Outward shift of the neighbours, maximum shift of a host atom and defect formation energy calculated for point defects in crystals that contain calcium

For each of 19 point defects in crystals that contain calcium, the following table gives the outward shift of the neighbours, maximum shift of a host atom and defect formation energy as calculated with PBE in VASP 6.6.1.

| crystal | crystal structure | defect | mean outward shift of neighbours (Å) | max. shift of a host atom (Å) | defect formation energy (eV) |
|---|---|---|---|---|---|
| Ca3PI3 | Pm-3m | I-on-P antisite, cell of 28 atoms | 0.372 | 0.37 | 0.01 |
| CaZrIn3Sn3 | P4mm | Ca vacancy, cell of 31 atoms | -0.105 | 0.22 | 1.54 |
| CaAg | Cmcm | Ca vacancy, cell of 23 atoms | 0.033 | 0.11 | 1.86 |
| CaAgAs | P-62m | As vacancy (next to 6 Ag and 3 Ca), cell of 26 atoms | -0.103 | 0.14 | 2.10 |
| CaZn2Sb2 | P-3m1 | Ca vacancy, cell of 29 atoms | -0.095 | 0.10 | 2.76 |
| CaMgAsBr | Pmm2 | As vacancy, cell of 31 atoms | -0.295 | 0.37 | 2.89 |
| CaBe2Ge2 | P4/nmm | Ca-on-Ge antisite (5-fold site), cell of 30 atoms | 0.495 | 0.64 | 3.02 |
| CaMg2As2 | P-3m1 | As vacancy, cell of 29 atoms | -0.029 | 0.19 | 3.64 |
| CaPtO3 | Cmcm | Pt vacancy, cell of 29 atoms | 0.171 | 0.57 | 3.74 |
| CaCN2 | R-3m | C-on-N antisite, cell of 32 atoms | 0.107 | 0.11 | 3.79 |
| CaGa4O7 | C2/c | O vacancy (site 1 of 4), cell of 23 atoms | -0.260 | 0.33 | 3.82 |
| Ca3BN3 | P4/mmm | N vacancy (5-fold site), cell of 27 atoms | 0.062 | 0.15 | 3.97 |
| CaBr2 | – | Br vacancy, sheet, cell of 35 atoms | -0.008 | 0.11 | 4.08 |
| CaPt3O4 | Pm-3n | Ca vacancy, cell of 31 atoms | 0.111 | 0.11 | 4.42 |
| Ca6BiPCl6 | P4/mmm | P-on-Cl antisite (site 3 of 3), cell of 28 atoms | -0.003 | 0.05 | 4.57 |
| Ca3PCl3 | Pm-3m | Ca vacancy, cell of 27 atoms | 0.105 | 0.11 | 5.14 |
| CaF2 | fluorite | F vacancy, cell of 23 atoms | 0.015 | 0.02 | 6.57 |
| CaS | R-3m | Ca vacancy, +1.2% biaxial strain in the (111) plane, cell of 31 atoms | 0.094 | 0.09 | 7.24 |
| CaLaAlO4 | I4mm | Ca vacancy, cell of 34 atoms | 0.140 | 0.22 | 8.02 |

No clear relation between the outward shift of the neighbours and the defect formation energy is apparent in this table. For each defect, the energy refers to a neutral defect and to atoms exchanged with the pure elements.